## A table of crystals of space group Cm with their bulk modulus and Young's modulus

Each row is one of 15 crystals of space group Cm. The bulk modulus and Young's modulus come from calculations with MACE-MPA-0. The program was MACE. A calculation cannot show that a crystal can be made. Some of those listed exist only on paper.

```
crystal      bulk modulus (GPa)  Young's modulus (GPa)
AlGa3In2N6                  146                 195.65
Sn5Sb                        47                  36.45
MnIn2AgSeS3                  44                  29.87
Sc3Zn2InO8                  140                 136.79
GaIn3Sb4                     42                  51.26
Co2Pt5IrSi8                 198                 216.76
MgZn2CdSe4                   48                  50.12
Sn4Te2SeS5                   32                  47.21
Zn3Cd5S8                     56                  54.57
Ga3InSb4                     47                  61.40
Y2ScNbO7                    102                  93.59
Hf3Nb3C5                    240                 358.84
GaIn5AsN5                   101                 104.34
Zn2CdTe2S                    45                  51.14
VW2Si4Ge2                   213                 371.51
```

The highest Young's modulus belongs to VW2Si4Ge2, with 371.51 GPa. The lowest Young's modulus belongs to MnIn2AgSeS3, with 29.87 GPa. Compare the bulk modulus with the Young's modulus. In most cases the crystal whose bulk modulus is higher also has the higher Young's modulus. Sn5Sb is an exception. Its bulk modulus is higher than that of GaIn3Sb4 (47 GPa against 42 GPa). Yet its Young's modulus is lower: 36.45 GPa against 51.26 GPa. The mean Young's modulus is 45.70 GPa for the 4 crystals that contain sulfur, and 152.43 GPa for the rest.